### Computed longitudinal speed of sound and shear modulus: crystals of space group Pm

The table lists longitudinal speed of sound and shear modulus for 9 crystals of space group Pm, calculated with PET-OMAD-S in UPET 0.3.1.

| crystal | longitudinal speed of sound (km/s) | shear modulus (GPa) |
|---|---|---|
| Zr5Hf3C2N6 | 6.7 | 145.8 |
| Ag3Ir3W4Mo2 | 5.0 | 107.6 |
| Pt8Si5Ge3 | 4.4 | 58.9 |
| TiPt3Si4 | 4.9 | 58.2 |
| Ga2In2AsN3 | 5.1 | 41.2 |
| TaNb3Se6 | 4.2 | 40.9 |
| In2AsP | 4.3 | 27.9 |
| La3Lu4ScS12 | 3.8 | 17.3 |
| Cd2Ag4GeSnS8 | 4.0 | 15.4 |

The shear modulus and the longitudinal speed of sound tend to rise together: a higher shear modulus mostly comes with a higher longitudinal speed of sound. An exception: Pt8Si5Ge3 has a higher shear modulus than Ga2In2AsN3 (58.9 GPa against 41.2 GPa), while its longitudinal speed of sound is lower (4.4 km/s against 5.1 km/s). The highest shear modulus belongs to Zr5Hf3C2N6 (145.8 GPa), the lowest to Cd2Ag4GeSnS8 (15.4 GPa).